# Table of volume per atom, bulk modulus and shear modulus for crystals that contain tungsten

Volume per atom, bulk modulus and shear modulus, calculated with PET-OMAD-S in UPET 0.3.1, for 12 crystals that contain tungsten. Values are below.

| crystal | volume per atom (Å³) | bulk modulus (GPa) | shear modulus (GPa) |
|---|---|---|---|
| ZrTiTa2W2 (Pmna) | 17.6 | 184 | 63 |
| Ti4NbW2MoSi8 (Amm2) | 14.6 | 171 | 71 |
| WAs (I4_1md) | 16.0 | 212 | 74 |
| TaNbWMoAs8 (Cm) | 17.2 | 139 | 80 |
| Ta5Pt2W (P-4m2) | 16.6 | 236 | 94 |
| NbW6 (C2/m) | 15.9 | 272 | 107 |
| WMo (CsCl type) | 15.5 | 279 | 108 |
| Nb6WAs5C2 (P3m1) | 15.1 | 194 | 110 |
| WMoO4 (Pc) | 11.0 | 274 | 114 |
| NbW3O8 (P2/m) | 11.1 | 274 | 125 |
| W3Si5Ge (Cm) | 13.6 | 210 | 163 |
| Ta3W3C5 (Cm) | 11.2 | 326 | 173 |

As volume per atom goes up, shear modulus mostly goes down. A few rows do not fit. Ta5Pt2W is an exception with respect to Ti4NbW2MoSi8. Its volume per atom is larger (16.6 Å³ against 14.6 Å³), but its shear modulus is higher (94 GPa against 71 GPa). W3Si5Ge and WMoO4 are another exception. W3Si5Ge has the larger volume per atom (13.6 Å³ against 11.0 Å³), but its shear modulus is higher (163 GPa against 114 GPa). WMoO4 and Ta3W3C5 have nearly the same volume per atom (11.0 Å³ and 11.2 Å³). Their shear moduli differ clearly: 114 GPa and 173 GPa. For volume per atom, ZrTiTa2W2 is at the top with 17.6 Å³ and WMoO4 at the bottom with 11.0 Å³.